## Calculated shear modulus, refractive index, elastic constant C11 and bulk modulus of crystals that contain arsenic

For 9 crystals that contain arsenic, the shear modulus, refractive index, elastic constant C11 and bulk modulus were calculated with PBEsol in Quantum ESPRESSO 7.5 and are given below.

```
crystal      structure  shear modulus (GPa)  long-wavelength refractive index  C11 (GPa)  bulk modulus (GPa)
NbRuAs    half-Heusler                71.30                              4.72      277.6               200.9
ZrRhAs    half-Heusler                63.40                              4.09      230.3               163.5
TiRhAs    half-Heusler                59.96                              4.30      229.9               173.5
Al4As3P          P-4m2                41.27                              3.03      139.0                75.5
AlAs          wurtzite                38.20                              3.10      128.6                72.3
BAsO4              I-4                40.98                              1.77      113.3                52.1
SrCa2As2         P-3m1                21.70                              2.74       72.2                39.5
NaSrAs    half-Heusler                17.59                              2.56       61.2                31.4
NaAsF6             R-3                 7.50                              1.37       15.4                 7.3
```

NbRuAs marks the upper end of the refractive index range with 4.72, and NaAsF6 the lower end with 1.37. Crystals with a higher bulk modulus tend to have a higher refractive index as well. The trend does not hold for Al4As3P compared with AlAs. With a bulk modulus of 75.5 GPa against 72.3 GPa, Al4As3P still has the lower refractive index, 3.03 against 3.10.